# Crystals of three elements and their Young's modulus and volume per atom

We calculated the Young's modulus and volume per atom of 7 crystals of three elements with PBE. The runs were done in the unnamed plane-wave code. The table shows the results.

\begin{tabular}{lrrr}
\hline
crystal & structure & Young's modulus (GPa) & volume per atom (Å³) \\
\hline
BaSrSi4 & C222\_1 & 83 & 24.55 \\
Zn2NiPt & Pmmm & 167 & 13.41 \\
Ga4P3N & R3m & 113 & 18.56 \\
ScIn3O6 & R3 & 167 & 12.91 \\
GaInN2 & Cm & 185 & 13.81 \\
HfTiS4 & P2\_12\_12 & 100 & 20.86 \\
HfTi2N3 & P2\_1/m & 412 & 10.38 \\
\hline
\end{tabular}

Crystals with a larger volume per atom mostly have a lower Young's modulus. One exception is GaInN2. It has a larger volume per atom than ScIn3O6 (13.81 Å³ against 12.91 Å³), but a higher Young's modulus (185 GPa against 167 GPa). The largest value of the volume per atom is 24.55 Å³, for BaSrSi4. The smallest is 10.38 Å³, for HfTi2N3.